Calculated formation energy and volume per atom of crystals that contain tungsten

Below are 7 crystals that contain tungsten. Their formation energy and volume per atom were calculated using PBEsol as implemented in VASP.

```
crystal             formation energy (eV/atom)  volume per atom (Å³)
BaSrWMoO8 (I-4)                          -2.67                 15.43
WTeO6 (Cmmm)                             -1.55                 14.77
TaWMoP3 (P-6)                            -0.76                 14.63
Sr2WMoO8 (I-4)                           -2.68                 14.45
Ta2NbWMo2C3N3 (Cm)                       -0.64                 10.28
WMo3N4 (C2/m)                            -0.58                  9.84
VW2CN2 (P3m1)                            -0.60                  9.68
```

On the whole, the formation energy is lower where the volume per atom is larger. Compare WTeO6 and Sr2WMoO8: 14.77 Å³ against 14.45 Å³ for the volume per atom, but -1.55 eV/atom against -2.68 eV/atom for the formation energy, so the formation energy of WTeO6 is higher despite its larger volume per atom. The largest volume per atom belongs to BaSrWMoO8 (15.43 Å³), the smallest volume per atom to VW2CN2 (9.68 Å³).